# Calculated net spin moment per atom, work function and density of states near the Fermi level of films that contain germanium

Calculated with PBE in Quantum ESPRESSO 7.5, the net spin moment per atom, work function and density of states near the Fermi level of 6 films that contain germanium are collected in the table below.

| crystal | crystal structure | film | net moment per atom (μB) | work function (eV) | DOS within 0.2 eV of the Fermi level (states/eV per atom) |
|---|---|---|---|---|---|
| MnNi2Ge2(001) | Cmcm | 9.9 Å | 0.7 | 4.70 | 0.610 |
| MnCoGe(11-20) | P6_3/mmc | 6.1 Å | 1.3 | 4.65 | 0.895 |
| MnAlGe(100) | – | 10 Å, Mn at the surface | 0.8 | 4.59 | 0.530 |
| Mn3Al5Fe2Ge5(100) | – | 10 Å, Fe at the surface | 0.7 | 4.52 | 0.536 |
| FeGe(10-10) | P6/mmm | 10.0 Å | 0.9 | 4.35 | 0.649 |
| MnGeSn(100) | P4/nmm | 10.8 Å | 1.0 | 4.34 | 0.649 |

Where net spin moment per atom is larger, density of states near the Fermi level is usually higher too. Against the tendency, MnAlGe(100) shows a larger net spin moment per atom than MnNi2Ge2(001) (0.8 μB vs. 0.7 μB), while its density of states near the Fermi level is lower (0.530 states/eV per atom vs. 0.610 states/eV per atom). The highest density of states near the Fermi level in the table belongs to MnCoGe(11-20) (0.895 states/eV per atom), the lowest to MnAlGe(100) (0.530 states/eV per atom).